**Computed formation energy, mean nearest-neighbour distance and density for a set of crystals that contain silicon**

For 16 crystals that contain silicon, the formation energy, mean nearest-neighbour distance and density were calculated with SevenNet-0 using SevenNet 0.13.0, and the results are gathered in the following table. The column of mean atomic masses stands apart from the rest, as these values follow from the formula rather than from the calculations.

| crystal | structure | formation energy (eV/atom) | mean atomic mass (u) | mean nearest-neighbour distance (Å) | density (g/cm³) |
|---|---|---|---|---|---|
| Si3SnO8 | P3 | -2.4543 | 27.58 | 1.65 | 2.539 |
| ZrSi2O6 | C2 | -2.9353 | 27.04 | 1.67 | 2.634 |
| Si5C3 | R3m | 0.2223 | 22.06 | 1.88 | 2.989 |
| TiSi2GeN4O2 | P1 | -1.4269 | 26.47 | 1.73 | 3.242 |
| Si3GeC | Cm | 0.2570 | 33.78 | 2.02 | 3.433 |
| SiGeSn2O8 | C2 | -1.8051 | 38.84 | 1.75 | 3.654 |
| SiC | rock salt | 0.4572 | 20.05 | 2.03 | 4.001 |
| SiO2 | fluorite | -1.6216 | 20.03 | 1.98 | 4.157 |
| ZrSiO4 | I4_1/amd | -3.1190 | 30.55 | 1.73 | 4.480 |
| BaSiN2 | Cmce | -1.1868 | 48.36 | 2.02 | 5.067 |
| Ti3Co2NiSi3 | Amm2 | -0.8473 | 44.93 | 2.41 | 5.728 |
| HfSi3O8 | C2/m | -2.7468 | 32.56 | 1.82 | 5.944 |
| NbFe6Si6 | P6/mmm | -0.4905 | 45.88 | 2.40 | 6.441 |
| ZrTaSi4 | Pmma | -0.5371 | 64.09 | 2.56 | 6.675 |
| HfTiTa2Si8 | P2 | -0.5154 | 67.74 | 2.59 | 7.492 |
| W2Mo4Si3C3 | P321 | -0.2367 | 72.65 | 2.29 | 9.343 |

There is a general tendency for the mean nearest-neighbour distance to increase along with the formation energy: a higher formation energy usually goes together with a larger mean nearest-neighbour distance. Si5C3 runs against this tendency: its formation energy of 0.2223 eV/atom is higher than that of Ti3Co2NiSi3 (-0.8473 eV/atom), yet its mean nearest-neighbour distance, 1.88 Å, is smaller than the 2.41 Å found for Ti3Co2NiSi3. The 7 crystals that contain oxygen have a mean formation energy of -2.3013 eV/atom, while the remaining ones have a mean of -0.3197 eV/atom.